The effective electron mass and minimum direct gap shown below were not measured but calculated, with WC in GPAW, for 9 crystals of four elements. For these calculations we started from crystal structures that had been relaxed with PBEsol. The values of mean atomic mass are not outcomes of the calculations but follow from the formula of each crystal. These results do not tell us whether all of the crystals can really be made. Some of them have so far appeared only in calculations.

```
crystal     structure  mean atomic mass (u)  electron mass (mₑ)  minimum direct gap (eV)
Ba2SrSO6        Fm-3m                    49               0.502                     3.66
Ba2SrTeO6         R-3                    59               0.477                     3.56
Li2WGeO6         P4/m                    37               0.377                     2.23
Si2GeSnO8        Cmm2                    31               0.300                     2.17
LiCuBrCl         P3m1                    46               0.289                     0.99
AlGaIn2O6       P-6m2                    42               0.233                     2.13
NaPTeSe           R3m                    65               0.130                     0.99
BeCd2Te2Se      I-4m2                    95               0.102                     0.92
Ga2InAs2P       I-4m2                    73               0.029                     0.36
```

The minimum direct gap and the effective electron mass generally go up together here: where the minimum direct gap is larger, the effective electron mass is usually larger too. An exception can be found in AlGaIn2O6 and LiCuBrCl. With 2.13 eV, AlGaIn2O6 has a larger minimum direct gap than LiCuBrCl with 0.99 eV, yet its effective electron mass (0.233 mₑ) is smaller than the effective electron mass of LiCuBrCl (0.289 mₑ). Averaged over the 5 crystals that contain oxygen, the minimum direct gap is 2.75 eV. For all the other crystals, the average is 0.81 eV.